The table lists the volume per atom and formation energy of 17 crystals that contain zinc, calculated with PBE+D4 in VASP. The mean atomic mass is not a calculated result but follows from the chemical formula.

```
crystal	structure	volume per atom (Å³)	formation energy (eV/atom)	mean atomic mass (u)
MgZnH4O4	C2/m	8.0	-1.5091	15.77
ZnO	wurtzite	12.1	-1.5045	40.69
Zn2BrCl3	P3m1	22.4	-1.1560	52.84
ZnSe	zinc blende	22.7	-0.6749	72.18
Zn3SeS2	C222	18.5	-0.6704	56.54
ZnSe	wurtzite	22.7	-0.6698	72.18
ZnCdSe2	R3m	25.6	-0.5889	83.93
ZnCdSe2	P3m1	25.6	-0.5853	83.93
Ba2ZnN2	I4/mmm	22.2	-0.5696	73.61
ZnSe	P4/nmm	21.7	-0.5072	72.18
ZnHgS2	P3m1	22.5	-0.5067	82.52
ZnSe	NiAs type	18.8	-0.4182	72.18
ZnHgTeS	P3m1	27.0	-0.3386	106.41
Li2ZnAl	F-43m	14.5	-0.2046	26.56
Li2ZnAl	Pmma	14.6	-0.2010	26.56
LiZn	Fd-3m	14.1	-0.1862	36.16
ZnSiN2	P-6m2	11.5	0.2973	30.37
```

A higher mean atomic mass mostly goes with a larger volume per atom. Compared with Li2ZnAl (Pmma), ZnO has a higher mean atomic mass, 40.69 u against 26.56 u, and nevertheless a smaller volume per atom, 12.1 Å³ against 14.6 Å³. Among these crystals, the volume per atom of ZnHgTeS is largest, at 27.0 Å³. That of MgZnH4O4 is smallest, at 8.0 Å³.